# Lattice parameter a, density and formation energy of crystals of space group Pmmm that contain nickel

Here are 13 crystals of space group Pmmm that contain nickel. Their lattice parameter a, density and formation energy were calculated with SevenNet-0 in SevenNet 0.13.0.

| crystal | a (Å) | density (g/cm³) | formation energy (eV/atom) |
|---|---|---|---|
| Mn2Fe4CoNi | 2.82 | 8.0 | -0.01 |
| Fe2CoNi | 2.52 | 8.4 | -0.05 |
| Ni3Pt | 2.64 | 12.7 | -0.03 |
| FeNiPdPt | 3.70 | 12.7 | -0.11 |
| CoNi3Si8 | 3.85 | 4.8 | -0.41 |
| MnNi5PdPt | 3.68 | 10.9 | -0.02 |
| NiCuPd4Sn2 | 3.89 | 10.4 | -0.38 |
| FeCoNiRe | 3.61 | 12.8 | -0.01 |
| NiAgPd4Sn2 | 3.90 | 10.5 | -0.34 |
| CoNiPtRu | 3.60 | 13.4 | 0.04 |
| CoNi2Mo | 2.60 | 9.4 | -0.05 |
| MnCoNi2 | 2.51 | 8.6 | 0.02 |
| NiAuPd4Sn2 | 3.90 | 11.6 | -0.37 |

Crystals with a larger lattice parameter a mostly have a lower formation energy. One exception is FeCoNiRe. Its lattice parameter a is larger than that of Fe2CoNi (3.61 Å vs 2.52 Å), but its formation energy is higher (-0.01 eV/atom vs -0.05 eV/atom).

Another exception is CoNiPtRu against CoNi2Mo. The lattice parameter a of CoNiPtRu is larger, 3.60 Å against 2.60 Å, but its formation energy of 0.04 eV/atom is higher than the -0.05 eV/atom of CoNi2Mo. Mean lattice parameter a: 3.81 Å for the 5 crystals that contain palladium, 3.02 Å for the others.